### Table of calculated density and volume per atom for crystals with the rock-salt structure

For 15 crystals with the rock-salt structure, the density and volume per atom were calculated with PBEsol+D3(BJ). The calculations were performed with the unnamed code, and the results are collected in the table.

```json
[
  {"crystal": "PbTe", "density (g/cm³)": 8.69, "volume per atom (Å³)": 32.00},
  {"crystal": "NaCl", "density (g/cm³)": 2.34, "volume per atom (Å³)": 20.75},
  {"crystal": "CaO", "density (g/cm³)": 3.54, "volume per atom (Å³)": 13.16},
  {"crystal": "CsBr", "density (g/cm³)": 4.01, "volume per atom (Å³)": 44.08},
  {"crystal": "ZrC", "density (g/cm³)": 6.88, "volume per atom (Å³)": 12.45},
  {"crystal": "TaN", "density (g/cm³)": 15.78, "volume per atom (Å³)": 10.26},
  {"crystal": "LaS", "density (g/cm³)": 6.00, "volume per atom (Å³)": 23.67},
  {"crystal": "HfC", "density (g/cm³)": 13.19, "volume per atom (Å³)": 11.99},
  {"crystal": "LiCl", "density (g/cm³)": 2.29, "volume per atom (Å³)": 15.37},
  {"crystal": "CdO", "density (g/cm³)": 8.45, "volume per atom (Å³)": 12.62},
  {"crystal": "ScAs", "density (g/cm³)": 5.23, "volume per atom (Å³)": 19.03},
  {"crystal": "ZrN", "density (g/cm³)": 7.57, "volume per atom (Å³)": 11.54},
  {"crystal": "TiC", "density (g/cm³)": 5.16, "volume per atom (Å³)": 9.64},
  {"crystal": "GaN", "density (g/cm³)": 7.55, "volume per atom (Å³)": 9.21},
  {"crystal": "LaBi", "density (g/cm³)": 8.55, "volume per atom (Å³)": 33.77}
]
```

The density does not follow the volume per atom in any clear way for these crystals. Density was obtained as the mean atomic mass over the volume per atom. For masses in u and volumes in Å³, the quotient is multiplied by 1.6605 to give g/cm³. When the crystals are divided according to whether they contain nitrogen, the mean volume per atom is 10.34 Å³ for the 3 that do and 20.71 Å³ for those that do not.